Listed below are the density of states near the Fermi level, formation energy and volume per atom of 17 crystals that contain molybdenum. All values were calculated with optB88-vdW in SIESTA 5.4.2.

| crystal | structure | DOS within 0.2 eV of the Fermi level (states/eV per atom) | formation energy (eV/atom) | volume per atom (Å³) |
|---|---|---|---|---|
| TaNbMoP3 | Amm2 | 0.350 | -0.8384 | 15.709 |
| TaMo3N4 | P-3m1 | 0.387 | -0.9222 | 10.388 |
| MoSnS4 | P2/m | 0.388 | -0.7363 | 21.177 |
| TiMoPb2O6 | Fm-3m | 0.404 | -2.3341 | 12.745 |
| WMoO5 | I4mm | 0.420 | -2.0713 | 17.940 |
| TaWMo2 | P2/m | 0.425 | -0.0948 | 16.438 |
| TaWMoP3 | Amm2 | 0.456 | -0.6228 | 15.268 |
| ZrMoN2 | R-3m | 0.570 | -1.3703 | 11.231 |
| TaMo | CsCl type | 0.601 | -0.1953 | 16.841 |
| VMo | CsCl type | 0.685 | -0.1338 | 14.522 |
| RuMoN2 | R-3m | 0.797 | -0.0746 | 10.118 |
| MoPI | P-6m2 | 0.846 | -0.0090 | 25.272 |
| VMoN2 | R-3m | 0.898 | -0.9612 | 9.556 |
| TiCu2Mo | P4mm | 1.071 | 0.0895 | 14.124 |
| TiMo | Cmmm | 1.186 | -0.1137 | 15.940 |
| TiMo | R-3m | 1.266 | 0.1353 | 16.269 |
| NiMo | CsCl type | 1.581 | 0.2635 | 13.413 |

The volume per atom ranges from 9.556 Å³ for VMoN2 to 25.272 Å³ for MoPI. Across the table, the volume per atom gives no clear indication of the formation energy. Averaged over the 4 crystals that contain nitrogen, the volume per atom is 10.323 Å³. The remaining crystals average 16.589 Å³.